### Results for films with (110) faces: electron affinity, mean nearest-neighbour distance, minimum direct gap and surface energy

The electron affinity, mean nearest-neighbour distance, minimum direct gap and surface energy in the following table are calculated values. They were obtained with PBE+D3(BJ) in CP2K for 9 films with (110) faces.

```
crystal        crystal structure    film  electron affinity (eV)  mean nearest-neighbour distance (Å)  minimum direct gap (eV)  surface energy (J/m²)
KF(110)                rock salt   7.5 Å                     0.9                                2.574                     4.62                   0.56
RbKIBr(110)               P4/mmm   3.5 Å                     1.6                                3.471                     4.03                   0.18
LiCl(110)              rock salt   3.6 Å                     1.9                                2.319                     5.21                   0.48
ZnCdTe2(110)               I-42d   8.9 Å                     3.5                                2.672                     1.72                   0.39
CuI(110)             zinc blende   6.3 Å                     4.0                                2.575                     1.28                   0.25
InP(110)             zinc blende   8.4 Å                     4.1                                2.547                     1.26                   0.80
InAs(110)            zinc blende   8.6 Å                     4.1                                2.649                     0.81                   0.64
AlAs(110)            zinc blende  16.2 Å                     4.2                                2.451                     1.68                   0.98
In2Si2O7(110)               C2/m  10.3 Å                     5.3                                1.733                     2.24                   1.04
```

In most cases, the crystals whose electron affinity is larger are also those whose surface energy is higher. One exception is CuI(110), whose electron affinity of 4.0 eV is larger than the 0.9 eV of KF(110), whilst its surface energy, 0.25 J/m², is lower than 0.56 J/m².